**Table of elastic constant C33, elastic constant C11 and formation energy for crystals of space group P6_3/mmc**

Elastic constant C33, elastic constant C11 and formation energy were calculated for 9 crystals of space group P6_3/mmc with SevenNet-l3i5 in SevenNet 0.13.0 and are collected below.

```
crystal,C33 (GPa),C11 (GPa),formation energy (eV/atom)
LiSmO2,198.4,168,-2.743
LiTlIr2,434.6,133,0.190
YGaPt2,157.5,164,-1.057
Nb2Al3C4,303.8,369,-0.322
LiBiO2,186.5,119,-1.336
Ta3Al3C5,284.8,341,-0.360
GaRu3,342.1,268,0.020
NiIrGe,328.1,328,-0.211
Ta2Al3Ir,283.6,259,-0.605
```

In most rows a higher elastic constant C33 goes with a higher formation energy. Exception: LiSmO2 has the higher elastic constant C33 (198.4 GPa vs 157.5 GPa for YGaPt2), but its formation energy is lower (−2.743 eV/atom vs −1.057 eV/atom). The 3 crystals that contain iridium average 348.8 GPa in elastic constant C33. The others average 245.5 GPa. Of all entries, LiTlIr2 has the highest elastic constant C33 and YGaPt2 the lowest (434.6 GPa and 157.5 GPa).